Each row of the table is one of 10 sheets that contain sulfur. The columns hold mean nearest-neighbour distance and band gap, and these were computed in GPAW with LDA.

```
crystal,form,mean nearest-neighbour distance (Å),band gap (eV)
Pt2SnSe4S2,single layer,2.437,1.66
ZrS2,"turned 180°, S over S",2.528,0.78
TaS2,4 layers,2.442,0.00
Ge4Te3SeS4,single layer,2.504,0.00
CoWS2Br2,single layer,2.367,0.00
Nb2CS2,2 layers,2.306,0.00
VWMoS6,single layer,2.346,0.00
GeSeS,"parallel, S over Se",2.446,0.00
ZrSnSe3S,single layer,2.578,0.00
CoSBr,single layer,2.244,0.00
```

The mean nearest-neighbour distance and the band gap show no clear relation in this table. Of all the crystals here, ZrSnSe3S has the largest mean nearest-neighbour distance, with 2.578 Å. The smallest mean nearest-neighbour distance is found for CoSBr, with 2.244 Å.